# Summary of calculated Young's modulus and bulk modulus in crystals of three elements

This table covers 13 crystals of three elements. The Young's modulus and bulk modulus shown for each were computed with PET-OMat-S, and the runs were done in UPET.

\begin{tabular}{lrr}
\hline
crystal & Young's modulus (GPa) & bulk modulus (GPa) \\
\hline
ZnNi2Si (Heusler) & 117 & 170.67 \\
ZrHf3N4 (R-3m) & 342 & 247.96 \\
Ni4WMo (C2/m) & 265 & 230.54 \\
HfTiSi (P4/nmm) & 149 & 133.15 \\
Pd3PtGe4 (Pm) & 123 & 125.61 \\
Ge7SnPb6 (C2) & 55 & 36.53 \\
NiRhPb4 (I422) & 57 & 69.13 \\
Co4SiGe3 (Im-3m) & 70 & 159.10 \\
Mg3PbSe4 (Pm-3m) & 86 & 57.32 \\
AuPd5Sn2 (Amm2) & 87 & 138.14 \\
ZrHfC (Pmn2\_1) & 235 & 164.12 \\
CoNiAs2 (Pnnm) & 148 & 142.74 \\
LiZr2S4 (C2/m) & 68 & 43.16 \\
\hline
\end{tabular}

As a rule, the Young's modulus is higher where the bulk modulus is higher, with some exceptions. The trend does not hold for Co4SiGe3 and Pd3PtGe4. With 159.10 GPa against 125.61 GPa, Co4SiGe3 has the higher bulk modulus, and still its Young's modulus, at 70 GPa, is lower than that of Pd3PtGe4, at 123 GPa. Of all the crystals listed, ZrHf3N4 has the highest bulk modulus (247.96 GPa) and Ge7SnPb6 the lowest (36.53 GPa).